For 6 crystals of space group P-6m2, the elastic constant C13, formation energy and elastic constant C44 were calculated with LDA using CP2K, and the results are collected below.

```
crystal  C13 (GPa)  formation energy (eV/atom)  C44 (GPa)
BN           -0.26                     -1.5736        5.8
Ca2PBr        9.61                     -1.5066       19.2
Zn2PCl       41.04                     -0.3450       28.8
Zn2PBr       35.03                     -0.1862       24.7
BP            0.53                      0.0098        6.6
BAs           0.34                      0.4398        5.6
```

Crystals with a higher elastic constant C13 mostly have a higher elastic constant C44 as well. BAs does not fit this tendency. Its elastic constant C13 is higher than that of BN (0.34 GPa against -0.26 GPa), yet its elastic constant C44 is lower (5.6 GPa against 5.8 GPa). On average, the elastic constant C13 comes to 0.20 GPa for the 3 crystals that contain boron and to 28.56 GPa for the remaining ones. Zn2PCl has the highest elastic constant C13 in the table, at 41.04 GPa, and BN the lowest, at -0.26 GPa.